Crystals of two elements: band gap and effective electron mass

Values of band gap and effective electron mass for 7 crystals of two elements. They were calculated in GPAW 26.7.0 with RPBE+D3. The calculations use structures relaxed beforehand with PBEsol. Mean atomic mass does not depend on the calculations. The formula fixes it.

| crystal | structure | band gap (eV) | electron mass (mₑ) | mean atomic mass (u) |
|---|---|---|---|---|
| BN | wurtzite | 5.51 | 0.6 | 12.4 |
| SiO2 | P3_221 | 6.07 | 0.5 | 20.0 |
| MgO | rock salt | 4.78 | 0.3 | 20.2 |
| BP | wurtzite | 1.15 | 0.3 | 20.9 |
| SnO2 | P3_221 | 1.92 | 0.3 | 50.2 |
| BAs | wurtzite | 1.27 | 0.3 | 42.9 |
| BeTe | zinc blende | 3.06 | 0.3 | 68.3 |

Effective electron mass and band gap tend to rise together. Where the effective electron mass is larger, the band gap is mostly larger. Compare BN with SiO2. BN has the larger effective electron mass (0.6 mₑ against 0.5 mₑ), but its band gap is smaller (5.51 eV against 6.07 eV). For band gap, the top value is 6.07 eV, for SiO2. The bottom value is 1.15 eV, for BP. The series BN 5.51 eV, BP 1.15 eV, BAs 1.27 eV replaces one element by the next one down its group. The band gap goes up at some steps and down at others.